This table holds electron affinity and band gap for 11 films with (110) faces, each obtained from LDA calculations run in GPAW. The crystal structures had been relaxed with PBEsol before these calculations.

| crystal | crystal structure | film | electron affinity (eV) | band gap (eV) |
|---|---|---|---|---|
| TiO2(110) | I4_1/amd | 10.7 Å | 4.94 | 2.26 |
| Sc2Si2O7(110) | C2/m | 15.2 Å | 3.50 | 4.00 |
| SiO2(110) | C222_1 | 8.7 Å | 2.74 | 5.61 |
| SnO2(110) | rutile | 10.1 Å | 6.84 | 0.64 |
| MgWO4(110) | I4_1/amd | 4.8 Å | 4.26 | 3.41 |
| InAlN2(110) | I-42d | 6.6 Å | 4.61 | 0.97 |
| Hg2SeS(110) | Pmc2_1 | 3.7 Å | 4.50 | 0.97 |
| Be5Sn5As4P6(110) | – | 10 Å, As at the surface | 4.79 | 0.20 |
| Ga2SbP(110) | – | 9 Å, P at the surface | 4.75 | 0.32 |
| CuInS2(110) | I-42d | 3.9 Å | 4.06 | 1.42 |
| ZnS(110) | zinc blende | 5.7 Å | 3.93 | 2.31 |

As a rule, the entries with larger electron affinities show smaller band gaps. Counterexample: TiO2(110), electron affinity 4.94 eV, band gap 2.26 eV, against InAlN2(110), electron affinity 4.61 eV, band gap 0.97 eV. The electron affinity is larger for TiO2(110), the band gap larger.

SnO2(110) and Be5Sn5As4P6(110) also go against the tendency. The electron affinity of SnO2(110) is larger, 6.84 eV compared with 4.79 eV, while the band gap of SnO2(110) is larger, 0.64 eV compared with 0.20 eV for Be5Sn5As4P6(110). The electron affinity ranges from 2.74 eV for SiO2(110) to 6.84 eV for SnO2(110).